Below are 8 lithium-doped crystals. Their change in volume per atom and distance to the site's neighbours come from PET-MAD-S 1.6 calculations run in UPET 0.3.1.

| crystal | crystal structure | defect | change in volume (%) | mean distance to neighbours (Å) |
|---|---|---|---|---|
| AgAu3 | I4/mmm | Li-doped, cell of 32 atoms | −0.8 | 2.88 |
| Be5Al4Fe2 | C2/m | Li-doped, cell of 33 atoms | 0.9 | 2.25 |
| AuPd | P4/mmm | Li-doped, cell of 32 atoms | −0.4 | 2.82 |
| HgCdTe2 | P3m1 | Li-doped, cell of 36 atoms | −1.1 | 2.74 |
| Mg2AsI | P3m1 | Li-doped, −0.75% biaxial strain in the (0001) plane, cell of 36 atoms | −0.3 | 2.47 |
| Ge3TeSeS | Cm | Li-doped, −1.5% biaxial strain in the (11-20) plane, cell of 24 atoms | −0.5 | 2.87 |
| ThPd2Si2 | I4/mmm | Li-doped, cell of 25 atoms | 0.0 | 2.51 |
| Ge | P6_3/mmc | Li-doped, cell of 32 atoms | −0.3 | 2.39 |

As a tendency, the crystals with the larger changes in volume per atom are those with the smaller distances to the site's neighbours, with some exceptions. Li-doped Ge3TeSeS and Li-doped HgCdTe2 go the other way. Although the change in volume per atom of Li-doped Ge3TeSeS is larger (−0.5 % versus −1.1 %), its distance to the site's neighbours of 2.87 Å is larger than the 2.74 Å found for Li-doped HgCdTe2. Of the crystals in the table, Li-doped AgAu3 has the largest distance to the site's neighbours, 2.88 Å, and Li-doped Be5Al4Fe2 the smallest, 2.25 Å.